Results for crystals of space group Pm: formation energy and volume per atom

The table below holds the formation energy and volume per atom of 9 crystals of space group Pm. All values were calculated with PBEsol in VASP.

| crystal | formation energy (eV/atom) | volume per atom (Å³) |
|---|---|---|
| Fe3Co3Ni3PdPt2 | -0.0333 | 11.88 |
| Cd3CuSn2O8 | -1.2732 | 12.37 |
| Co3PtSiGe3 | -0.4269 | 13.24 |
| HfTaN | -1.2390 | 13.90 |
| TiPt3Si4 | -0.6762 | 15.03 |
| MgCdSn2O4 | -1.5068 | 15.99 |
| Cd3Pd3As2 | -0.2213 | 18.24 |
| KInH2S2 | -0.4529 | 20.14 |
| AlBSbAs | 0.1992 | 20.65 |

The volume per atom ranges from 11.88 Å³ for Fe3Co3Ni3PdPt2 to 20.65 Å³ for AlBSbAs. No evident pattern links the volume per atom to the formation energy among these crystals. Averaged over the 3 crystals that contain platinum, the volume per atom is 13.38 Å³, against 16.88 Å³ for the rest.